Computed minimum direct gaps for a set of crystals of space group P-3m1

For 16 crystals of space group P-3m1, the minimum direct gaps were calculated with LDA using FLEUR MaX-R8.1, and the results are gathered in the following table. The calculations start from crystal structures that had already been relaxed with r2SCAN+D3(BJ). The column of mean atomic masses stands apart from the rest, as these values follow from the formula rather than from the calculations.

| crystal | mean atomic mass (u) | minimum direct gap (eV) |
|---|---|---|
| Bi2Sb4Te9 | 137 | 0.17 |
| TiSn3Se4S4 | 71 | 0.26 |
| SiSn3Se4S4 | 69 | 0.51 |
| ZrPt3S8 | 78 | 0.77 |
| ZrSnSe4 | 88 | 0.86 |
| ZrHf3S8 | 74 | 0.97 |
| HfPtS4 | 84 | 1.19 |
| Mo2Se3S | 77 | 1.37 |
| ZrSnS4 | 56 | 1.47 |
| WMoS4 | 68 | 1.48 |
| WSeS | 98 | 1.63 |
| SiH | 15 | 2.07 |
| BTe | 69 | 2.48 |
| BSe | 45 | 2.85 |
| BS | 21 | 3.06 |
| BeSe | 44 | 4.08 |

Within this set, BeSe has the largest minimum direct gap, at 4.08 eV, whereas Bi2Sb4Te9 has the smallest minimum direct gap, at 0.17 eV. In most cases, a crystal whose minimum direct gap is larger than that of another has the lower mean atomic mass of the two, though some pairs depart from this pattern.

The comparison between WSeS and SiSn3Se4S4 does not fit this picture. The minimum direct gap of WSeS is 1.63 eV, larger than the 0.51 eV of SiSn3Se4S4, but the mean atomic mass of WSeS is higher, at 98 u compared with 69 u. Taken as a group, the 3 crystals that contain boron show a mean minimum direct gap of 2.80 eV, compared with 1.29 eV for the others.